# Data set: minimum direct gap and electron affinity of films with (010) faces

What follows is a table of minimum direct gap and electron affinity for 8 films with (010) faces, computed with SIESTA 5.4.2 at the PW91 level. Structural relaxation was done in a separate, earlier step with PBEsol, and the values here were computed on the resulting structures.

| crystal | crystal structure | film | minimum direct gap (eV) | electron affinity (eV) |
|---|---|---|---|---|
| GaInN2(010) | Cm | 6.7 Å | 1.04 | 4.452 |
| AlGaS3(010) | C2/m | 3.6 Å | 1.53 | 3.985 |
| Ca2Ge2Te3Se3(010) | Cm | 9.6 Å | 0.88 | 3.895 |
| MgZnO2(010) | C2/m | 6.0 Å | 1.14 | 3.464 |
| RbHfAgTe3(010) | P2_1/m | 8.3 Å | 1.28 | 3.270 |
| Pb3C3S2O7(010) | – | 8 Å, S at the surface | 2.19 | 3.209 |
| TiSiN2O(010) | Cc | 5.8 Å | 1.93 | 3.172 |
| Ba2LaTaO6(010) | C2/m | 12.1 Å | 2.76 | 1.937 |

- Looking at the minimum direct gap and the electron affinity side by side, one tends to fall as the other rises: a larger minimum direct gap mostly comes with a smaller electron affinity.
- An example that runs the other way is AlGaS3(010), whose minimum direct gap of 1.53 eV is larger than the 1.14 eV of MgZnO2(010), while its electron affinity, 3.985 eV, is larger than the 3.464 eV found for MgZnO2(010).
- Among the crystals listed, the largest minimum direct gap belongs to Ba2LaTaO6(010) (2.76 eV) and the smallest minimum direct gap to Ca2Ge2Te3Se3(010) (0.88 eV).
- Splitting the table into the 4 crystals that contain oxygen and all others gives mean minimum direct gaps of 2.00 eV and 1.18 eV, respectively.